The 8 crystals of space group Cmmm that contain germanium in the table were treated with r2SCAN in GPAW 26.7.0, and their band gaps are given as calculated. All structures were first relaxed with PBE and then used for these calculations. The mean atomic mass is independent of the calculations, being determined by the formula.

```
crystal   mean atomic mass (u)  band gap (eV)
Si3GeO8                     24           4.34
SiGeO4                      27           3.42
Hf3GeO8                     61           2.92
ZrGeO4                      38           1.80
TiGeO4                      31           1.63
GeSnO4                      43           1.25
TiNbGe2                     72           0.00
CuGe3Te4                    99           0.00
```

Crystals with a higher mean atomic mass tend to have a smaller band gap. The trend does not hold for Hf3GeO8 relative to TiGeO4. The mean atomic mass is higher for Hf3GeO8 (61 u) than for TiGeO4 (31 u), while the band gap is larger for Hf3GeO8 (2.92 eV) than for TiGeO4 (1.63 eV).